## Calculated minimum optical phonon frequency and maximum zone-centre phonon frequency without LO shift for crystals of space group Amm2 that contain oxygen

This table covers 11 crystals of space group Amm2 that contain oxygen. For each crystal it gives minimum optical phonon frequency and maximum zone-centre phonon frequency without LO shift. The values come from PET-OMAD-S calculations run in UPET 0.3.1.

```
crystal   min. optical phonon at Γ (cm⁻¹)  max. phonon at Γ, no LO shift (cm⁻¹)
W3TeO12                              -118                                  1035
ZrWO5                                -118                                   902
IrMoO5                                 87                                   893
MoPbO5                               -281                                   884
WGeO5                                  70                                   875
MoSiO5                                123                                   863
TiWO5                                -354                                   838
WMoO5                                  88                                   775
YTaPb2O6                               44                                   767
KNbO3                                 -42                                   564
BaTiO3                                -72                                   515
```

Knowing the minimum optical phonon frequency of a crystal in this table says little about its maximum zone-centre phonon frequency without LO shift. An imaginary phonon frequency is reported here with a negative sign. Such a frequency marks the structure as unstable in this form.